Lattice parameter a, density and density of states near the Fermi level across a set of crystals of space group Cmmm that contain carbon

Below, lattice parameter a, density and density of states near the Fermi level for 15 crystals of space group Cmmm that contain carbon. All of it was calculated in the unnamed plane-wave code at the r2SCAN level.

| crystal | a (Å) | density (g/cm³) | DOS within 0.2 eV of the Fermi level (states/eV per atom) |
|---|---|---|---|
| ZrTa3C4 | 6.3902 | 12.29 | 0.3 |
| ZrHf3C4 | 6.5882 | 11.08 | 0.1 |
| Ti4C3 | 6.1190 | 4.69 | 0.4 |
| ZrTi3C4 | 6.2700 | 5.38 | 0.1 |
| Zr4CN3 | 6.5349 | 7.06 | 0.3 |
| Ta3NbC4 | 6.3231 | 12.74 | 0.3 |
| V4C3 | 5.7562 | 5.77 | 0.6 |
| Hf4CN3 | 6.4478 | 13.48 | 0.3 |
| TiTa3C4 | 6.2618 | 12.18 | 0.3 |
| Zr3NbC4 | 6.5789 | 6.86 | 0.2 |
| ZrNb3C4 | 6.4164 | 7.45 | 0.3 |
| Zr3VC4 | 6.4826 | 6.44 | 0.3 |
| Zr4C3O | 6.6474 | 6.74 | 0.2 |
| Zr3TaC4 | 6.5706 | 8.35 | 0.2 |
| Ti4CN3 | 6.0195 | 5.29 | 0.4 |

The largest lattice parameter a belongs to Zr4C3O, at 6.6474 Å, and the smallest lattice parameter a to V4C3, at 5.7562 Å. Lattice parameter a and density of states near the Fermi level roughly move against each other: where the lattice parameter a is larger, the density of states near the Fermi level is mostly lower. Compare Zr4CN3 and ZrTi3C4. The lattice parameter a of Zr4CN3 is larger (6.5349 Å against 6.2700 Å), but its density of states near the Fermi level is higher (0.3 states/eV per atom against 0.1 states/eV per atom).